## Formation energy, density and volume per atom of crystals that contain magnesium

We calculated the formation energy, density and volume per atom of 9 crystals that contain magnesium. The method was PBE, and the program was VASP.

| crystal | formation energy (eV/atom) | density (g/cm³) | volume per atom (Å³) |
|---|---|---|---|
| MgAu4Sn (F-43m) | -0.17 | 12.6 | 20.4 |
| MgBeO2 (P3m1) | -2.53 | 2.8 | 9.6 |
| LiMg2Sc3In2 (P-4m2) | -0.28 | 4.0 | 22.0 |
| MgCuO2 (Pmn2_1) | -1.50 | 4.1 | 12.0 |
| MgMnTeO (Pm) | -0.96 | 5.4 | 17.1 |
| Sr2MgMoO6 (I4/m) | -2.67 | 5.1 | 12.6 |
| MgZn2Cd2O5 (R3m) | -1.46 | 5.4 | 14.1 |
| MgWO4 (P2/c) | -2.45 | 6.7 | 11.3 |
| Mg2SnTe3 (Immm) | -0.61 | 5.3 | 28.9 |

The volume per atom ranges from 9.6 Å³ for MgBeO2 to 28.9 Å³ for Mg2SnTe3. The volume per atom and the formation energy tend to rise together. A larger volume per atom usually comes with a higher formation energy. Compare Sr2MgMoO6 and MgWO4: volume per atom 12.6 Å³ and 11.3 Å³, formation energy -2.67 eV/atom and -2.45 eV/atom. Here the crystal with the larger volume per atom has the lower formation energy, against the trend. Mg2SnTe3 and MgAu4Sn also break the trend. The volume per atom of Mg2SnTe3 is larger, at 28.9 Å³ against 20.4 Å³. But the formation energy of Mg2SnTe3 is lower, at -0.61 eV/atom against -0.17 eV/atom. The volume per atom averages 12.8 Å³ over the 6 crystals that contain oxygen. Over the other crystals it averages 23.8 Å³.